The table lists maximum gap near the Fermi level and maximum atomic spin moment for 6 point defects in crystals that contain arsenic, calculated with r2SCAN+rVV10 in VASP 6.6.1. The calculations use structures relaxed earlier with r2SCAN.

\begin{tabular}{lrrrr}
\hline
crystal & crystal structure & defect & max. gap near the Fermi level (eV) & max. spin moment of an atom (μB) \\
\hline
Al5Ga3As8 & Cm & As vacancy (site 6 of 6), cell of 31 atoms & 0.429 & 0.076 \\
B2AsP & P-4m2 & As vacancy, cell of 31 atoms & 0.443 & 0.108 \\
Al2CuAsSe2 & I-4m2 & Bi-doped, cell of 30 atoms & 0.521 & 0.224 \\
Al8SbAs7 & C2 & 3.57\% Sn & 0.960 & 0.279 \\
Mg4AsBr3Cl2 & P-62m & Mg vacancy (next to 2 As and 3 Br), cell of 29 atoms & 1.462 & 0.363 \\
ScAsO4 & I4\_1/amd & 16.7\% Si & 4.251 & 0.191 \\
\hline
\end{tabular}

Crystals with a larger maximum gap near the Fermi level mostly have a larger maximum atomic spin moment as well. One exception: ScAsO4 with 16.7% Si, with maximum gap near the Fermi level 4.251 eV, has a maximum atomic spin moment of 0.191 μB, while Al8SbAs7 with 3.57% Sn, with maximum gap near the Fermi level 0.960 eV, has 0.279 μB. So ScAsO4 with 16.7% Si has the larger maximum gap near the Fermi level but its maximum atomic spin moment is smaller.